Computed substitution energy and distance to the site's neighbours for iron-doped crystals

Using PBEsol as implemented in the unnamed plane-wave code, we obtain the substitution energy and distance to the site's neighbours of 10 iron-doped crystals, shown in the table.

```
crystal,crystal structure,defect,substitution energy (eV),mean distance to neighbours (Å)
Ta2Si,I4/mcm,"Fe-doped, cell of 24 atoms",0.6,2.55
AgPt3,Cu3Au type,"Fe-doped, cell of 32 atoms",-0.8,2.73
CuInS2,I-42d,"Fe-doped, cell of 32 atoms",0.9,2.28
Al2Ru,Fddd,"Fe-doped, cell of 48 atoms",1.1,2.61
B,R-3m,"Fe-doped, cell of 48 atoms",3.0,2.07
SiC,P6_3mc,"Fe-doped, cell of 48 atoms",3.5,1.89
NbCr2,cubic Laves,"Fe-doped, cell of 24 atoms",-0.1,2.43
MnAl12,Im-3,"Fe-doped, cell of 52 atoms",0.0,2.65
MoP,WC type,"Fe-doped, cell of 36 atoms",1.1,2.37
ScAl,R-3m,"Fe-doped, +4.5% biaxial strain in the (111) plane, cell of 32 atoms",0.8,2.88
```

Fe-doped ScAl has the largest distance to the site's neighbours in the table (2.88 Å), and Fe-doped SiC has the smallest distance to the site's neighbours (1.89 Å). Crystals with a larger distance to the site's neighbours tend to have a lower substitution energy, although the trend is not strict. Fe-doped ScAl departs from this trend: its distance to the site's neighbours is larger than that of Fe-doped NbCr2 (2.88 Å against 2.43 Å), yet its substitution energy is higher (0.8 eV against −0.1 eV).

We consider neutral defects only, and the energies assume atoms exchanged with the pure elements.